The table below lists the net spin moment per atom and work function of 7 single layers, calculated with PBE in Quantum ESPRESSO. Structural relaxation had been carried out beforehand using PBEsol.

```json
[
  {"crystal": "ReW2MoSe4S4", "net moment per atom (μB)": 0.05, "work function (eV)": 3.81},
  {"crystal": "TaCrTe4", "net moment per atom (μB)": 0.44, "work function (eV)": 4.53},
  {"crystal": "TiVTe4", "net moment per atom (μB)": 0.21, "work function (eV)": 4.67},
  {"crystal": "NiO", "net moment per atom (μB)": 0.45, "work function (eV)": 4.78},
  {"crystal": "TaCrS4", "net moment per atom (μB)": 0.45, "work function (eV)": 5.57},
  {"crystal": "VCl3", "net moment per atom (μB)": 0.50, "work function (eV)": 5.73},
  {"crystal": "VCrCl6", "net moment per atom (μB)": 0.62, "work function (eV)": 5.81}
]
```

The net spin moment per atom is largest for VCrCl6 (0.62 μB) and smallest for ReW2MoSe4S4 (0.05 μB). For most of the crystals, a larger work function goes together with a larger net spin moment per atom. An exception is TiVTe4: its work function (4.67 eV) is larger than that of TaCrTe4 (4.53 eV), yet its net spin moment per atom (0.21 μB) is smaller than that of TaCrTe4 (0.44 μB). For the 3 crystals that contain chromium, the mean net spin moment per atom amounts to 0.50 μB. The remaining crystals average 0.30 μB.